# Computed electron affinity, band gap and surface energy for films that contain phosphorus

For 6 films that contain phosphorus, we calculated the electron affinity, band gap and surface energy with RPBE, using SIESTA, and the results are collected in the table below.

| crystal | crystal structure | film | electron affinity (eV) | band gap (eV) | surface energy (J/m²) |
|---|---|---|---|---|---|
| ZnP2O6(001) | C2/c | 4.7 Å | 5.09 | 2.96 | 0.713 |
| GaAlP2(11-20) | R3m | 3.9 Å | 3.51 | 2.17 | 0.573 |
| InBP2(11-20) | R3m | 3.7 Å | 3.95 | 1.24 | 0.035 |
| Al2PN(11-20) | R3m | 5.2 Å | 4.24 | 0.80 | 0.746 |
| Ga3SbP2(010) | Imm2 | 18.2 Å | 3.79 | 0.60 | 0.646 |
| In3AsP2(010) | Imm2 | 19.2 Å | 4.30 | 0.58 | 0.506 |

The surface energy does not follow the band gap in any evident way across this set.